### Table of band gap, electron affinity and ionisation energy for films that contain oxygen

Calculations with TM in VASP gave band gap, electron affinity and ionisation energy for 8 films that contain oxygen, as tabulated below. Structural relaxation was done separately, with HSE06, before these runs.

| crystal | crystal structure | film | band gap (eV) | electron affinity (eV) | ionisation energy (eV) |
|---|---|---|---|---|---|
| ScZrTaO6(100) | P4_2nm | 9.6 Å | 3.67 | 3.970 | 7.6 |
| ZnSiO3(11-20) | R-3 | 9.5 Å | 3.04 | 4.084 | 7.1 |
| SrTa2O6(10-11) | P-31m | 10.4 Å | 4.34 | 2.755 | 7.1 |
| NbGaO4(001) | P2/c | 4.9 Å | 2.85 | 4.179 | 7.0 |
| GaBiTeO6(11-20) | P312 | 7.8 Å | 2.31 | 4.662 | 7.0 |
| Ga2O3(010) | Pbcn | 7.5 Å | 1.15 | 5.437 | 6.6 |
| HfO2(110) | P2_1/c | 10.8 Å | 2.81 | 3.089 | 5.9 |
| CaSnO3(10-11) | R-3 | 18.2 Å | 1.82 | 3.206 | 5.0 |

Band gap and ionisation energy tend to rise together: where band gap is larger, ionisation energy is usually higher. Compare SrTa2O6(10-11) and ScZrTaO6(100): SrTa2O6(10-11) has the larger band gap (4.34 eV, 3.67 eV), yet its ionisation energy of 7.1 eV is lower than that of ScZrTaO6(100), 7.6 eV. SrTa2O6(10-11) has the largest band gap, 4.34 eV, and Ga2O3(010) the smallest, 1.15 eV. The 3 crystals that contain gallium have a mean band gap of 2.10 eV. The others average 3.14 eV.